Volume per atom, density of states near the Fermi level and net spin moment per atom of crystals of four elements, computed values

The volume per atom, density of states near the Fermi level and net spin moment per atom of the 10 crystals of four elements in the following table are calculated values, obtained with PBEsol as implemented in Quantum ESPRESSO 7.5. The mean atomic mass listed in the table is not a result of the calculations but follows directly from the chemical formula.

```
crystal      structure  volume per atom (Å³)  mean atomic mass (u)  DOS within 0.2 eV of the Fermi level (states/eV per atom)  net moment per atom (μB)
MnFe3Pd2Pt2       Pmmm                 13.52                103.18                                                      1.086                       1.7
MnFe3NiPt           Pm                 11.68                 79.37                                                      1.238                       1.6
CrCoTeSe          P3m1                 17.71                 79.38                                                      0.590                       1.2
MnNiPdPt          Pmmm                 13.23                103.78                                                      0.933                       1.2
Sr2RuS2O2       I4/mmm                 16.95                 53.20                                                      0.525                       0.3
Sc2CoSiN4        P-6m2                 11.26                 29.12                                                      0.762                       0.2
Mn3Al2Co3N2       Pmmm                 10.08                 42.36                                                      0.787                       0.1
AlRuBi2O6          R-3                 11.46                 64.20                                                      0.437                       0.1
La2NiSnO6       P4/mmm                 12.45                 55.12                                                      0.161                       0.1
Al4CoNi2Ru        Pmmm                 12.01                 48.16                                                      0.376                       0.0
```

- In general, a larger net spin moment per atom goes along with a higher density of states near the Fermi level in this set.
- Sr2RuS2O2 and Mn3Al2Co3N2 go against this: Sr2RuS2O2 has the larger net spin moment per atom of the two (0.3 μB against 0.1 μB), yet its density of states near the Fermi level is lower (0.525 states/eV per atom against 0.787 states/eV per atom).
- The 3 crystals that contain platinum have a mean density of states near the Fermi level of 1.086 states/eV per atom, while the remaining ones average 0.520 states/eV per atom.

Calculations of this kind do not show whether all of these crystals can actually be made, and some of them exist only on paper.